Minimum direct gap, volume per atom and density for a set of crystals that contain zirconium

The following table gives calculated values for 6 crystals that contain zirconium: the minimum direct gap, volume per atom and density, obtained with AM05+U in VASP 6.6.1. Of the listed quantities, the mean atomic mass is the one that does not depend on the calculations, since the formula determines it.

```
crystal,structure,minimum direct gap (eV),volume per atom (Å³),density (g/cm³),mean atomic mass (u)
ZrO2,P3_121,4.901,25.176,2.7,41.1
Sr2ZrTiO6,Amm2,2.680,13.259,5.1,41.0
Sr2ZrTiO6,P4/mmm,2.417,13.198,5.2,41.0
ZrTiO4,Cmmm,2.548,11.682,4.8,33.8
Ca2ZrTiO6,P4/mmm,2.279,12.793,4.1,31.5
Mg2ZrTiO6,P4/mmm,1.015,12.496,3.8,28.4
```

The largest minimum direct gap belongs to ZrO2, at 4.901 eV. The smallest minimum direct gap belongs to Mg2ZrTiO6, at 1.015 eV. There is a general trend in the table. When the mean atomic mass is higher, the minimum direct gap is in most cases larger as well. The trend does not hold for Sr2ZrTiO6 (P4/mmm) and ZrTiO4. Although Sr2ZrTiO6 (P4/mmm) has the higher mean atomic mass, 41.0 u compared with 33.8 u, its minimum direct gap of 2.417 eV is smaller than that of ZrTiO4, 2.548 eV. Although ZrO2 and Sr2ZrTiO6 (Amm2) are nearly equal in mean atomic mass, 41.1 u against 41.0 u, they differ clearly in minimum direct gap, 4.901 eV against 2.680 eV. Consider Mg2ZrTiO6 1.015 eV, Ca2ZrTiO6 2.279 eV, Sr2ZrTiO6 (P4/mmm) 2.417 eV. Replacing one element with the next one down its group raises the minimum direct gap at every step.